### Calculated effective electron mass, band gap and effective hole mass for crystals that contain hafnium

The rows hold 7 crystals that contain hafnium. Their effective electron mass, band gap and effective hole mass are calculated values, obtained with rSCAN in GPAW 26.7.0. All crystal structures had been relaxed with PBEsol before these calculations. The mean atomic mass is not a calculated result. It follows from the formula.

```
crystal        structure  mean atomic mass (u)  electron mass (mₑ)  band gap (eV)  hole mass (mₑ)
HfSi2SnO8          I-4m2                  40.1                 0.4            3.6            2.29
HfO2              Pca2_1                  70.2                 2.0            4.9            1.96
Ba3HfAl2O8            Cm                  55.2                 0.5            3.2            1.88
Zr2Hf2TeSe3S4         P1                  86.0                 1.1            1.5            1.84
ZrHfTeSeS2            C2                  90.1                 1.2            1.4            1.43
ZrHfPb2O6          Fm-3m                  78.0                 0.3            2.9            0.49
HfTiPb2O6          Fm-3m                  73.7                 0.8            2.8            0.47
```

The effective hole mass of HfSi2SnO8 is the largest here, at 2.29 mₑ. That of HfTiPb2O6 is the smallest, at 0.47 mₑ. Crystals with a larger band gap tend to have a larger effective hole mass.

One exception is ZrHfPb2O6. Its band gap is larger than that of Zr2Hf2TeSe3S4, 2.9 eV against 1.5 eV. Yet its effective hole mass is smaller, 0.49 mₑ against 1.84 mₑ. Here too the tendency fails. The band gap of HfTiPb2O6 (2.8 eV) is larger than that of ZrHfTeSeS2 (1.4 eV), but the effective hole mass of HfTiPb2O6 (0.47 mₑ) is smaller than that of ZrHfTeSeS2 (1.43 mₑ).